**Calculated mean nearest-neighbour distance and transverse speed of sound of crystals of four elements**

For 11 crystals of four elements, the mean nearest-neighbour distance and transverse speed of sound were calculated with PBEsol in the unnamed plane-wave code and are given in the table. The mean atomic mass is given by the composition and needs no calculation.

```json
[
  {"crystal": "ZrHfAlN3 (I4mm)", "mean nearest-neighbour distance (Å)": 2.11, "mean atomic mass (u)": 56, "transverse speed of sound (km/s)": 4.666},
  {"crystal": "ZrHf2NbN4 (I-4m2)", "mean nearest-neighbour distance (Å)": 2.22, "mean atomic mass (u)": 75, "transverse speed of sound (km/s)": 3.853},
  {"crystal": "ZrTaCo4Si4 (Cmmm)", "mean nearest-neighbour distance (Å)": 2.33, "mean atomic mass (u)": 62, "transverse speed of sound (km/s)": 3.844},
  {"crystal": "Nb4AlSiN2 (P-6m2)", "mean nearest-neighbour distance (Å)": 2.32, "mean atomic mass (u)": 57, "transverse speed of sound (km/s)": 3.691},
  {"crystal": "Al6Sb2AsP3 (P3m1)", "mean nearest-neighbour distance (Å)": 2.43, "mean atomic mass (u)": 48, "transverse speed of sound (km/s)": 3.333},
  {"crystal": "Al2InAs2P (P3m1)", "mean nearest-neighbour distance (Å)": 2.44, "mean atomic mass (u)": 58, "transverse speed of sound (km/s)": 2.988},
  {"crystal": "Al3GaSb3P (R3m)", "mean nearest-neighbour distance (Å)": 2.51, "mean atomic mass (u)": 68, "transverse speed of sound (km/s)": 2.764},
  {"crystal": "Al2CuAgS4 (I-42m)", "mean nearest-neighbour distance (Å)": 2.30, "mean atomic mass (u)": 44, "transverse speed of sound (km/s)": 2.667},
  {"crystal": "Ga3InSb2P2 (Cm)", "mean nearest-neighbour distance (Å)": 2.46, "mean atomic mass (u)": 79, "transverse speed of sound (km/s)": 2.612},
  {"crystal": "Zn2Cd2SeS3 (P3m1)", "mean nearest-neighbour distance (Å)": 2.40, "mean atomic mass (u)": 66, "transverse speed of sound (km/s)": 2.156},
  {"crystal": "Y3ScPt4Bi4 (P-43m)", "mean nearest-neighbour distance (Å)": 2.84, "mean atomic mass (u)": 161, "transverse speed of sound (km/s)": 2.043}
]
```

The mean nearest-neighbour distance tends to fall as the transverse speed of sound rises across the table. The tendency does not hold for Al6Sb2AsP3 and Al2CuAgS4. Although Al6Sb2AsP3 has a higher transverse speed of sound, 3.333 km/s against 2.667 km/s, its mean nearest-neighbour distance of 2.43 Å is larger than the 2.30 Å of Al2CuAgS4. The values of transverse speed of sound span from 4.666 km/s for ZrHfAlN3 down to 2.043 km/s for Y3ScPt4Bi4.